**Worked example with films with (100) faces and their ionisation energy, electron affinity and band gap**

For this exercise we took 6 films with (100) faces and calculated their ionisation energy, electron affinity and band gap with PBE0, using the unnamed code. The results are in the table. All structures had been relaxed with PBEsol before we ran the calculations described here.

```
crystal         crystal structure    film  ionisation energy (eV)  electron affinity (eV)  band gap (eV)
NaScZn4N4(100)               P2/m  11.5 Å                   4.264                    1.76           2.50
Bi2SeO2(100)               I4/mmm   7.7 Å                   5.610                    2.78           2.83
CeYAg2Se4(100)               C2/m  18.5 Å                   5.946                    2.87           3.07
KLaTi2O6(100)               I-42m  10.9 Å                   7.564                    2.86           4.70
ScTaO4(100)                  Cmmm  13.3 Å                   8.166                    5.12           3.05
TiO2(100)                    Pbcn  11.3 Å                   9.341                    4.50           4.84
```

The electron affinity was largest for ScTaO4(100) at 5.12 eV and smallest for NaScZn4N4(100) at 1.76 eV. As a rule, a higher ionisation energy went along with a larger electron affinity in this table. The rule was a tendency, and it had exceptions. The trend did not hold for every pair. KLaTi2O6(100) had the higher ionisation energy (7.564 eV against 5.946 eV), yet its electron affinity (2.86 eV) was smaller than that of CeYAg2Se4(100) (2.87 eV).